What follows is a table of 6 crystals that contain niobium. The density, Fermi velocity, formation energy and mean nearest-neighbour distance in it were calculated at the r2SCAN level with VASP.

\begin{tabular}{lrrrrr}
\hline
crystal & structure & density (g/cm³) & mean Fermi velocity (×10⁵ m/s) & formation energy (eV/atom) & mean nearest-neighbour distance (Å) \\
\hline
ZrNbC2 & R-3m & 7.15 & 6.6 & -0.913 & 2.2769 \\
Nb2BC & R-3m & 7.38 & 5.4 & -0.673 & 2.2648 \\
NbS & I4\_1md & 6.66 & 4.7 & -1.090 & 2.5122 \\
TiNbCu2 & P4mm & 7.63 & 3.8 & -0.014 & 2.5936 \\
NbAg & CsCl type & 9.35 & 3.5 & 0.565 & 2.8504 \\
NbO2 & fluorite & 6.75 & 1.8 & -2.594 & 2.1528 \\
\hline
\end{tabular}

There is a general tendency for the formation energy to be higher when the mean nearest-neighbour distance is larger, but it is a tendency, not a strict rule. Compare NbS with Nb2BC. Although NbS has the larger mean nearest-neighbour distance, 2.5122 Å against 2.2648 Å, its formation energy of -1.090 eV/atom is lower than that of Nb2BC, -0.673 eV/atom. The largest mean nearest-neighbour distance in the table belongs to NbAg (2.8504 Å). The smallest belongs to NbO2 (2.1528 Å).